Point defects in crystals that contain tantalum: change in volume per atom, distance to the site's neighbours and density of states near the Fermi level

This table covers 11 point defects in crystals that contain tantalum. For each of them it gives the change in volume per atom, distance to the site's neighbours and density of states near the Fermi level. The values come from PBEsol calculations run in VASP.

\begin{tabular}{lrrrrr}
\hline
crystal & crystal structure & defect & change in volume (\%) & mean distance to neighbours (Å) & DOS within 0.4 eV of the Fermi level (states/eV per atom) \\
\hline
TaRu & R-3m & Sc-doped, cell of 32 atoms & 1.0 & 2.8677 & 1.009 \\
Ta2AsP & Imm2 & 10\% Nb & 0.0 & 2.5615 & 0.194 \\
Zr2TaNbN4 & Pmm2 & Sb-doped, cell of 32 atoms & 2.1 & 2.3523 & 0.341 \\
TaIrSi & Pnma & Fe-doped, cell of 24 atoms & -1.2 & 2.3279 & 0.373 \\
ZrHfTaN3 & P3m1 & 16.7\% O & 0.1 & 2.3021 & 0.345 \\
TaMoCN & P3m1 & 25\% B & 1.3 & 2.2839 & 0.422 \\
Ta3Nb2C5 & R-3m & 16.7\% Hf & 0.7 & 2.2508 & 0.329 \\
TaWMo2N4 & P3m1 & 25\% B & 3.0 & 2.2195 & 0.281 \\
Ta2W3C2N3 & P3m1 & 11.1\% H & 0.0 & 2.2112 & 0.261 \\
TaWO4 & Cmmm & N-doped, cell of 24 atoms & 0.3 & 1.9910 & 0.439 \\
TaSiC2 & P3m1 & 11.1\% B & -1.7 & 1.7671 & 0.407 \\
\hline
\end{tabular}

Sorted by density of states near the Fermi level, the table starts with Ta2AsP with 10% Nb at 0.194 states/eV per atom. It ends with Sc-doped TaRu at 1.009 states/eV per atom. A crystal's change in volume per atom gives no clear hint of its density of states near the Fermi level in this set.